For 13 crystals of two elements, the Young's modulus, bulk modulus and minimum direct gap were calculated with PBE+D4 using CP2K. The results are collected in the following table.

| crystal | structure | Young's modulus (GPa) | bulk modulus (GPa) | minimum direct gap (eV) |
|---|---|---|---|---|
| CdTe | zinc blende | 34 | 40 | 0.7 |
| CuI | wurtzite | 40 | 44 | 1.2 |
| CdS | zinc blende | 44 | 58 | 1.1 |
| Li2Te | antifluorite | 48 | 28 | 3.3 |
| As2Se3 | C2/m | 60 | 34 | 0.6 |
| MgTe | NiAs type | 61 | 49 | 1.9 |
| As2Te3 | C2/m | 61 | 35 | 0.5 |
| Li2Se | antifluorite | 67 | 37 | 3.5 |
| InP | wurtzite | 80 | 65 | 0.6 |
| MgTe | rock salt | 88 | 49 | 2.1 |
| AlP | wurtzite | 120 | 88 | 2.5 |
| Li2O | antifluorite | 166 | 82 | 5.4 |
| BP | wurtzite | 386 | 170 | 2.8 |

Crystals with a higher bulk modulus tend to have a higher Young's modulus as well, although the relation is not strict. Not every pair follows the trend, however. CdS has a higher bulk modulus than Li2Se, with 58 GPa compared with 37 GPa, but its Young's modulus of 44 GPa is lower than the 67 GPa of Li2Se. Averaged over the 3 crystals that contain phosphorus, the Young's modulus is 195 GPa. For the others, the average is 67 GPa. No crystal in the table exceeds the Young's modulus of BP, which is 386 GPa, and none falls below that of CdTe, which is 34 GPa.